# Crystals that contain phosphorus: longitudinal speed of sound and formation energy

For 7 crystals that contain phosphorus, the longitudinal speed of sound and formation energy were calculated with PBEsol in VASP. The values are given below.

```
crystal,longitudinal speed of sound (km/s),formation energy (eV/atom)
Al4Ga2Sb3As2P (Pm),5.013,-0.22
GaBPN (Pmn2_1),8.636,-0.48
AlInSbP (P-4m2),4.684,-0.17
Al3AsP2 (P-4m2),7.026,-0.52
MgSiP2 (I-42d),7.186,-0.42
TiPN3 (Amm2),9.152,-0.95
In5As2P3 (I-4m2),4.458,-0.20
```

Formation energy: maximum for AlInSbP (−0.17 eV/atom), minimum for TiPN3 (−0.95 eV/atom). A higher formation energy tends to go with a lower longitudinal speed of sound, though not in every case. An exception is GaBPN: its formation energy is higher than that of Al3AsP2 (−0.48 eV/atom against −0.52 eV/atom), yet its longitudinal speed of sound is higher (8.636 km/s against 7.026 km/s).